The table below lists the maximum atomic spin moment and density of states near the Fermi level of 7 point defects in crystals that contain cobalt, all calculated with PBEsol in FLEUR. The atomic positions and cell shapes come from an earlier relaxation with PBE, a different method from the one used for the values themselves.

| crystal | crystal structure | defect | max. spin moment of an atom (μB) | DOS within 0.4 eV of the Fermi level (states/eV per atom) |
|---|---|---|---|---|
| Co2B | I4/mcm | 25% C | 1.03 | 1.0 |
| Zr2FeCo3 | R-3m | 25% Na | 2.20 | 1.1 |
| Fe5Co | P-3m1 | 20% Cu, −0.8% biaxial strain in the (0001) plane | 2.22 | 1.2 |
| Fe7Co | Im-3m | Au-doped, cell of 32 atoms | 2.54 | 0.8 |
| Al3FeCo4 | Im-3m | Pt-doped, cell of 32 atoms | 2.70 | 0.6 |
| Fe3Co | P4/mmm | 25% Pd | 2.72 | 0.7 |
| MnCo2Ge | Heusler | Ge vacancy, cell of 31 atoms | 2.84 | 0.6 |

Crystals with a larger maximum atomic spin moment tend to have a lower density of states near the Fermi level. The tendency does not hold everywhere. Compared with Co2B with 25% C, Fe5Co with 20% Cu has a larger maximum atomic spin moment (2.22 μB against 1.03 μB) but a higher density of states near the Fermi level (1.2 states/eV per atom against 1.0 states/eV per atom).